# Table of formation energy and density of states near the Fermi level for crystals of space group Pmn2_1 that contain arsenic

Values of formation energy and density of states near the Fermi level are given for 12 crystals of space group Pmn2_1 that contain arsenic. All were calculated with PBEsol in VASP 6.6.1.

<table>
<tr><th>crystal</th><th>formation energy (eV/atom)</th><th>DOS within 0.2 eV of the Fermi level (states/eV per atom)</th></tr>
<tr><td>Ga2AsN</td><td>-0.2549</td><td>0.049</td></tr>
<tr><td>VNiAs2</td><td>-0.4064</td><td>0.680</td></tr>
<tr><td>VFeAs2</td><td>-0.3763</td><td>0.797</td></tr>
<tr><td>Zr2SiAs</td><td>-0.9475</td><td>0.442</td></tr>
<tr><td>InPd2As</td><td>-0.4600</td><td>0.280</td></tr>
<tr><td>Cr2SbAs</td><td>0.0235</td><td>0.585</td></tr>
<tr><td>InPt2As</td><td>-0.3947</td><td>0.296</td></tr>
<tr><td>GaNi2As</td><td>-0.3830</td><td>0.360</td></tr>
<tr><td>Co2AsP</td><td>-0.5337</td><td>0.537</td></tr>
<tr><td>Ru2AsP</td><td>-0.4419</td><td>0.584</td></tr>
<tr><td>VCoAs2</td><td>-0.3944</td><td>0.630</td></tr>
<tr><td>Cr2AsP</td><td>-0.4139</td><td>0.920</td></tr>
</table>

In this set, the formation energy shows no clear dependence on the density of states near the Fermi level. The formation energy is highest for Cr2SbAs (0.0235 eV/atom) and lowest for Zr2SiAs (-0.9475 eV/atom). Cr2SbAs and Ru2AsP have nearly the same density of states near the Fermi level (0.585 states/eV per atom and 0.584 states/eV per atom), but their formation energy differs clearly: 0.0235 eV/atom and -0.4419 eV/atom.